## Computed values: mean nearest-neighbour distance and lattice parameter c of crystals of space group Cm that contain tellurium

Here we look at 6 crystals of space group Cm that contain tellurium. For each one, the table gives the mean nearest-neighbour distance and lattice parameter c as calculated with PBEsol using ABINIT.

| crystal | mean nearest-neighbour distance (Å) | c (Å) |
|---|---|---|
| Tl2Bi2Te3Se | 3.0899 | 7.6704 |
| Tl2Bi2TeSe3 | 3.0196 | 7.4438 |
| GeSnTe2 | 2.9188 | 7.4844 |
| Be6Te5S | 2.2851 | 6.7078 |
| Be6TeS5 | 2.1151 | 6.0797 |
| KPTeH2O3 | 1.5639 | 6.4494 |

Looking down the column, Tl2Bi2Te3Se has the largest lattice parameter c in the table (7.6704 Å), while Be6TeS5 has the smallest (6.0797 Å). One trend stands out: when the lattice parameter c is larger, the mean nearest-neighbour distance is in most cases larger too. Exceptions do occur, such as GeSnTe2 compared with Tl2Bi2TeSe3. With 7.4844 Å against 7.4438 Å, GeSnTe2 has the larger lattice parameter c, but its mean nearest-neighbour distance (2.9188 Å) is smaller than that of Tl2Bi2TeSe3 (3.0196 Å).